### Computed longitudinal speed of sound, bulk modulus, Poisson's ratio and Debye temperature for a set of crystals of space group P-3m1

This table reports calculated longitudinal speed of sound, bulk modulus, Poisson's ratio and Debye temperature for 17 crystals of space group P-3m1. All values come from PBEsol calculations performed in the unnamed code.

\begin{tabular}{lrrrr}
\hline
crystal & longitudinal speed of sound (km/s) & bulk modulus (GPa) & Poisson's ratio & elastic Debye temperature (K) \\
\hline
TiMo3N4 & 8.9 & 357.25 & 0.2406 & 800.66 \\
ZrMo3N4 & 8.5 & 339.60 & 0.2342 & 758.22 \\
Ti3Mo3C2N4 & 8.6 & 311.11 & 0.2800 & 732.49 \\
Hf2TiC3 & 6.8 & 251.41 & 0.2042 & 608.43 \\
Al2InN3 & 8.5 & 228.70 & 0.2250 & 782.00 \\
Hf2CO & 5.4 & 223.03 & 0.2554 & 451.62 \\
Nb4Al2CN & 6.9 & 182.04 & 0.2627 & 538.23 \\
Ba3Zr2TiO9 & 7.0 & 167.93 & 0.2475 & 554.24 \\
Ti3Al2Mo & 6.8 & 146.67 & 0.2939 & 487.94 \\
GaInCu2O4 & 5.7 & 146.18 & 0.3630 & 382.83 \\
Cd3SeS2 & 4.4 & 79.51 & 0.3074 & 283.11 \\
MgCdSe2 & 4.1 & 67.08 & 0.3529 & 236.14 \\
La2TeS2 & 4.1 & 58.71 & 0.3157 & 232.51 \\
Sn3SeS2 & 4.2 & 58.61 & 0.2780 & 265.76 \\
Sm2TeS2 & 3.6 & 51.42 & 0.3286 & 201.38 \\
BaCaLi2Bi2 & 3.4 & 32.64 & 0.1817 & 226.62 \\
BaSrLi2Bi2 & 3.2 & 30.56 & 0.1908 & 209.73 \\
\hline
\end{tabular}

Among the crystals in the table, TiMo3N4 has the highest bulk modulus, at 357.25 GPa, and BaSrLi2Bi2 has the lowest bulk modulus, at 30.56 GPa. A positive relation between bulk modulus and Debye temperature is apparent. Crystals whose bulk modulus is higher generally have a higher Debye temperature, though not in every case. One departure from the trend concerns Ti3Mo3C2N4 and Al2InN3. With 311.11 GPa against 228.70 GPa, Ti3Mo3C2N4 has the higher bulk modulus, but its Debye temperature (732.49 K) is lower than that of Al2InN3 (782.00 K). Averaged over the 5 crystals that contain nitrogen, the bulk modulus is 283.74 GPa. The remaining crystals average 109.48 GPa.